Results for crystals that contain titanium: mean nearest-neighbour distance, density of states near the Fermi level, density and formation energy

Here you will find 10 crystals that contain titanium together with their mean nearest-neighbour distance, density of states near the Fermi level, density and formation energy. Every value comes from a PBEsol calculation run in VASP.

```
crystal     structure  mean nearest-neighbour distance (Å)  DOS within 0.2 eV of the Fermi level (states/eV per atom)  density (g/cm³)  formation energy (eV/atom)
TiAlAg       P6_3/mmc                                2.655                                                      0.936              6.3                      −0.197
Ti2MoSi5Ge         Cm                                2.618                                                      0.413              5.3                      −0.488
Ti2NbMoN4      P4/mmm                                2.115                                                      0.533              7.2                      −1.355
TiV4Mo          F-43m                                2.600                                                      1.355              6.8                      −0.010
Ti2GeO           Cmmm                                2.152                                                      0.360              5.5                      −1.344
Hf2TiCN2         Imm2                                2.197                                                      0.312             11.2                      −1.664
BaSrTi2S6       P-6m2                                2.584                                                      0.240              4.0                      −1.669
La2TiMnS6       Fm-3m                                2.464                                                      0.428              4.9                      −1.461
TiTaN2         P4/mmm                                2.144                                                      0.446             10.7                      −1.550
HfTiNbWN4        P2/m                                2.155                                                      0.428             11.3                      −1.311
```

At the upper end of the density of states near the Fermi level range is TiV4Mo, with 1.355 states/eV per atom. At the lower end is BaSrTi2S6, with 0.240 states/eV per atom. Looking at formation energy and density of states near the Fermi level side by side, most crystals with a higher formation energy also show a higher density of states near the Fermi level. One exception is Ti2MoSi5Ge. Its formation energy is higher than that of Ti2NbMoN4 (−0.488 eV/atom against −1.355 eV/atom), yet its density of states near the Fermi level is lower (0.413 states/eV per atom against 0.533 states/eV per atom). Grouping the rows helps here: the crystals that contain molybdenum, 3 in all, have a mean density of states near the Fermi level of 0.767 states/eV per atom, and the others have a mean of 0.450 states/eV per atom.